**Worked example: mean nearest-neighbour distance, interlayer binding energy and layer spacing of sheets that contain sulfur**

A table of 10 sheets that contain sulfur is given below, with the mean nearest-neighbour distance, interlayer binding energy and layer spacing of each. These quantities were computed with PET-OMat-S+D3(BJ), and UPET 0.3.1 was used for the calculations.

| crystal | form | mean nearest-neighbour distance (Å) | binding energy of the two layers (J/m²) | layer spacing (Å) |
|---|---|---|---|---|
| Bi2Se2S | parallel, Se over S | 2.8746 | 0.330 | 9.462 |
| In2SeS | parallel, Se over S | 2.6001 | 0.183 | 8.914 |
| ZrS2 | parallel, S over a deeper S | 2.5597 | 0.393 | 5.730 |
| InS | turned 180°, S over a hollow | 2.5368 | 0.281 | 7.998 |
| WTeS | turned 180°, S over W | 2.5250 | 0.596 | 6.467 |
| GeSeS | parallel, S over Se | 2.4783 | 0.211 | 6.540 |
| WSeS | parallel, S over a hollow | 2.4535 | 0.532 | 6.291 |
| WS2 | turned 180°, S over a hollow | 2.4083 | 0.494 | 6.152 |
| MoS2 | turned 180°, S over a hollow | 2.3982 | 0.451 | 6.105 |
| PtS2 | parallel, S over Pt | 2.3879 | 0.432 | 5.262 |

For Bi2Se2S, the layer spacing is largest in the table, at 9.462 Å. For PtS2, it is smallest, at 5.262 Å. When the crystals are compared in pairs, the one with the larger mean nearest-neighbour distance usually also has the larger layer spacing. Not all crystals follow the trend, as ZrS2 and GeSeS show. The mean nearest-neighbour distance is larger for ZrS2 (2.5597 Å versus 2.4783 Å), but the layer spacing of ZrS2, 5.730 Å, is smaller than that of GeSeS, 6.540 Å.